## Calculated minimum direct gaps of crystals of three elements

Below are 9 crystals of three elements with their minimum direct gaps, calculated with HSE06@PBE using GPAW 26.7.0. All structures had been relaxed with LDA before these calculations. The mean atomic mass is not a calculated result. It follows from the formula.

```
crystal	minimum direct gap (eV)	mean atomic mass (u)
HfSi2O6 (C222)	7.018	36.7
Li5AgCl6 (C2/m)	5.367	29.6
K3ICl2 (P-6m2)	4.456	52.5
AgBiF4 (R-3m)	4.249	65.5
CsKO (half-Heusler)	4.066	62.7
SrCdO2 (R-3m)	3.925	58.0
Zn2GeS4 (I-42m)	3.610	47.4
Na3LiS4 (P-3m1)	2.426	25.5
WMoO6 (Imma)	1.838	47.0
```

The minimum direct gap is largest for HfSi2O6 (7.018 eV) and smallest for WMoO6 (1.838 eV). Sorting by minimum direct gap leaves the mean atomic mass scattered without a visible pattern.